**Poisson's ratio, shear modulus and elastic constant C13 across a set of crystals that contain nitrogen**

The table lists the Poisson's ratio, shear modulus and elastic constant C13 of 7 crystals that contain nitrogen, all calculated with PET-OMat-S+D3(BJ) in UPET.

| crystal | Poisson's ratio | shear modulus (GPa) | C13 (GPa) |
|---|---|---|---|
| Sc4InN5 (I4/m) | 0.22 | 139.1 | 113 |
| Ga2InN3 (P3m1) | 0.27 | 83.3 | 76 |
| Zr3Ge3N8 (R3) | 0.14 | 54.7 | 15 |
| Ge3Sn3N8 (R3) | 0.31 | 52.7 | 68 |
| YGa2InN4 (I-4) | 0.34 | 50.5 | 121 |
| YScN2 (R3m) | 0.37 | 36.5 | 90 |
| Zr2BrN2Cl (R3m) | 0.31 | 22.5 | 15 |

Of all entries, YScN2 shows the highest Poisson's ratio and Zr3Ge3N8 the lowest, with 0.37 and 0.14 respectively. Where the Poisson's ratio is higher, the shear modulus is usually lower. The tendency does not hold for YGa2InN4 and Zr2BrN2Cl. Of the two, YGa2InN4 has the higher Poisson's ratio (0.34 against 0.31), while its shear modulus is higher: 50.5 GPa against 22.5 GPa.